Surface energy, electron affinity, band gap and ionisation energy of films with (11-20) faces that contain selenium

Below are 12 films with (11-20) faces that contain selenium with their surface energy, electron affinity, band gap and ionisation energy. All values were calculated with LDA using GPAW.

```
crystal          crystal structure    film  surface energy (J/m²)  electron affinity (eV)  band gap (eV)  ionisation energy (eV)
Hg2TeSe(11-20)                P3m1   8.8 Å                   0.21                   4.608            0.8                   5.364
CdHgTeSe(11-20)               P3m1   8.8 Å                   0.27                   4.599            1.0                   5.590
ZnHgTeSe(11-20)                R3m   6.4 Å                   0.28                   4.264            1.2                   5.435
Cd3Te2Se(11-20)               P3m1   8.9 Å                   0.34                   4.231            1.3                   5.519
LiBSe2(11-20)                 P3m1   5.3 Å                   0.06                   4.221            1.0                   5.226
TlBiTeSe(11-20)                R3m   8.7 Å                   0.43                   4.050            0.7                   4.783
Zn2TeSe(11-20)                P3m1   6.1 Å                   0.41                   3.764            2.1                   5.820
Zn2SeS(11-20)                 P3m1   5.8 Å                   0.58                   3.756            2.4                   6.139
Zn4SeS3(11-20)                P3m1   7.6 Å                   0.55                   3.729            2.5                   6.235
MgZnSe2(11-20)                 R3m   4.0 Å                   0.46                   3.597            2.7                   6.261
Mg2SeS(11-20)                  R3m  10.1 Å                   0.63                   3.547            2.8                   6.369
Pb2SeS(11-20)                  R3m   4.2 Å                   0.34                   3.489            1.5                   5.006
```

Surface energy ranges from 0.06 J/m² for LiBSe2(11-20) to 0.63 J/m² for Mg2SeS(11-20). As a rule, a larger band gap goes with a higher surface energy, though not in every case. An exception: ZnHgTeSe(11-20), with band gap 1.2 eV, has a surface energy of 0.28 J/m², while TlBiTeSe(11-20), with band gap 0.7 eV, has 0.43 J/m². So ZnHgTeSe(11-20) has the larger band gap, but its surface energy is lower. For the 4 crystals that contain sulfur, the mean surface energy is 0.53 J/m², against 0.31 J/m² for the others.